**Calculated lattice parameter a and shear modulus of crystals with the antifluorite structure**

Calculations with AM05 in VASP 6.6.1 give the lattice parameter a and shear modulus of the 7 crystals with the antifluorite structure listed in the table below.

```
crystal  a (Å)  shear modulus (GPa)
Mg2Si     6.33                 46.7
Mg2Ge     6.38                 43.4
In2Pt     6.37                 31.4
Mg2Sn     6.77                 26.7
Mg2Pb     6.88                 20.0
K2O       6.40                 13.1
Rb2O      6.77                  8.8
```

The shear modulus tends to run against the lattice parameter a. Crystals whose lattice parameter a is larger mostly show a lower shear modulus, though not in every case. Mg2Sn is an exception: its lattice parameter a is larger than that of K2O (6.77 Å against 6.40 Å), yet its shear modulus is higher, 26.7 GPa against 13.1 GPa. Along the series Mg2Si 6.33 Å, Mg2Ge 6.38 Å, Mg2Sn 6.77 Å, Mg2Pb 6.88 Å, in which a single element moves down its group, the lattice parameter a goes up with every step.